### Antimony-doped crystals that contain oxygen and their calculated distance to the site's neighbours, substitution energy and change in volume per atom

In this exercise we examine 11 antimony-doped crystals that contain oxygen. The table reports their distance to the site's neighbours, substitution energy and change in volume per atom, each calculated with r2SCAN+rVV10 as implemented in the unnamed code.

| crystal | crystal structure | defect | mean distance to neighbours (Å) | substitution energy (eV) | change in volume (%) |
|---|---|---|---|---|---|
| GeSnO4 | Cmmm | Sb-doped, cell of 24 atoms | 2.0245 | 1.78 | 5.2 |
| ZrSiO4 | I4_1/amd | Sb-doped, cell of 36 atoms | 1.9153 | 8.53 | 4.2 |
| Mg2SiO4 | spinel | Sb-doped, cell of 56 atoms | 2.3028 | 8.42 | 3.6 |
| BiFeO3 | R3c | Sb-doped, cell of 40 atoms | 1.9906 | 2.00 | 2.2 |
| GeSn3O8 | C2/m | Sb-doped, cell of 48 atoms | 2.0074 | 1.87 | 0.9 |
| Bi2TeO2 | I4/mmm | Sb-doped, cell of 25 atoms | 3.7314 | 1.63 | 0.7 |
| Ag3SeNO3 | R3c | Sb-doped, cell of 32 atoms | 1.9168 | -0.79 | 0.6 |
| Ti3Pb2O8 | C2/m | Sb-doped, cell of 26 atoms | 1.9935 | 1.20 | 0.5 |
| PbO2 | Pbcn | Sb-doped, cell of 24 atoms | 2.0150 | -2.62 | -0.5 |
| Ti3PbO7 | P2_1/m | Sb-doped, cell of 44 atoms | 2.2643 | 1.24 | -0.8 |
| PbO | P6_3mc | Sb-doped, cell of 32 atoms | 2.0724 | 0.82 | -1.4 |

- On the whole, crystals with a larger change in volume per atom also have a higher substitution energy.
- One exception is Sb-doped Ag3SeNO3. Its change in volume per atom of 0.6 % exceeds the -0.8 % of Sb-doped Ti3PbO7, while its substitution energy, at -0.79 eV, is lower than that of Sb-doped Ti3PbO7, at 1.24 eV.
- A further exception should be recorded. Of Sb-doped GeSnO4 and Sb-doped Mg2SiO4, it is Sb-doped GeSnO4 that has the larger change in volume per atom (5.2 %, compared with 3.6 % for Sb-doped Mg2SiO4). Nevertheless, its substitution energy is lower, with 1.78 eV for Sb-doped GeSnO4 and 8.42 eV for Sb-doped Mg2SiO4.
- If we separate the 4 crystals that contain lead from the rest, we find a mean substitution energy of 0.16 eV for them and of 3.35 eV for the others.
- The substitution energy is highest for Sb-doped ZrSiO4, which reaches 8.53 eV, and lowest for Sb-doped PbO2, which has -2.62 eV.

The defect energies are for neutral defects, with atoms exchanged with the pure elements.